For 16 crystals that contain cobalt, the maximum atomic spin moments listed here were calculated with r2SCAN, using VASP 6.6.1. All structures had first been relaxed with PBE+U. Mean atomic masses are taken from the formula rather than from the calculations.

```
crystal       structure  max. spin moment of an atom (μB)  mean atomic mass (u)
CaCo2B2O7           R3c                              2.96                 24.30
Ba4Y2Co6O13        Fmmm                              2.50                 51.55
LiLa4CoO8          Cmmm                              1.76                 53.54
CoMoO3F2           Cmcm                              2.76                 34.41
CoAu2GeO4            Pc                              2.64                 73.69
CsZrCoF7           Cmcm                              2.77                 41.61
ZnFe8Co3O16       P-4m2                              4.12                 33.75
Na2CoSnO4            Pc                              2.63                 35.95
MnCoSbO6         P4_2nm                              3.03                 36.85
SrCo6O8          I4/mmm                              2.51                 37.95
MnCoCuF6          P-31c                              4.52                 32.38
Rb4CoNi3F12        R-3m                              2.73                 40.24
CoAgSiO4         C222_1                              3.00                 36.98
NbInCo2O6            P1                              2.67                 42.16
Rb3Ta3Co2O12      P-62m                              2.81                 55.46
MgCoAgF6          P-31c                              3.18                 33.90
```

Crystals with a higher mean atomic mass mostly have a smaller maximum atomic spin moment. Against this tendency, Rb3Ta3Co2O12 has a higher mean atomic mass than Na2CoSnO4 (55.46 u against 35.95 u) but a larger maximum atomic spin moment (2.81 μB against 2.63 μB). With 4.52 μB, MnCoCuF6 has the largest maximum atomic spin moment in the table, and LiLa4CoO8 has the smallest, at 1.76 μB. Similar in mean atomic mass (34.41 u and 33.75 u), the crystals CoMoO3F2 and ZnFe8Co3O16 nonetheless differ markedly in maximum atomic spin moment, at 2.76 μB and 4.12 μB.